The table gives the electron affinity and band gap of 11 films with (010) faces that contain oxygen, all of which I computed at the PBE level using GPAW. For the crystal structures, I relied on a prior relaxation performed with PBEsol.

| crystal | crystal structure | film | electron affinity (eV) | band gap (eV) |
|---|---|---|---|---|
| TiGeO4(010) | Cmmm | 9.6 Å | 6.625 | 0.79 |
| ZnCdSnO4(010) | – | 10 Å, Zn at the surface | 5.741 | 1.05 |
| V2O5(010) | – | 12 Å, O at the surface | 5.424 | 1.12 |
| CdGeSnO4(010) | – | 10 Å, Ge at the surface | 4.434 | 1.49 |
| Ta2O5(010) | Cmmm | 6.5 Å | 3.840 | 1.74 |
| ZrSi3O8(010) | Cmmm | 9.5 Å | 4.529 | 2.06 |
| Hf2TiO6(010) | – | 8 Å, Ti at the surface | 2.555 | 2.25 |
| Hf2In2O7(010) | C2/m | 4.5 Å | 4.046 | 2.44 |
| ZrHfO4(010) | Pmmn | 5.4 Å | 2.129 | 2.49 |
| HfO2(010) | Pca2_1 | 10.0 Å | 3.440 | 3.63 |
| Y2HfSiO7(010) | Cm | 9.2 Å | 1.747 | 3.92 |

At the upper end of the electron affinity values lies TiGeO4(010) with 6.625 eV. At the lower end lies Y2HfSiO7(010) with 1.747 eV. Crystals with a larger band gap tend to have a smaller electron affinity. Compare ZrSi3O8(010) and CdGeSnO4(010). The band gap of ZrSi3O8(010) is larger (2.06 eV against 1.49 eV), but its electron affinity is larger (4.529 eV against 4.434 eV), contrary to the tendency. I find a mean electron affinity of 2.783 eV for the 5 crystals that contain hafnium, and of 5.099 eV for all others.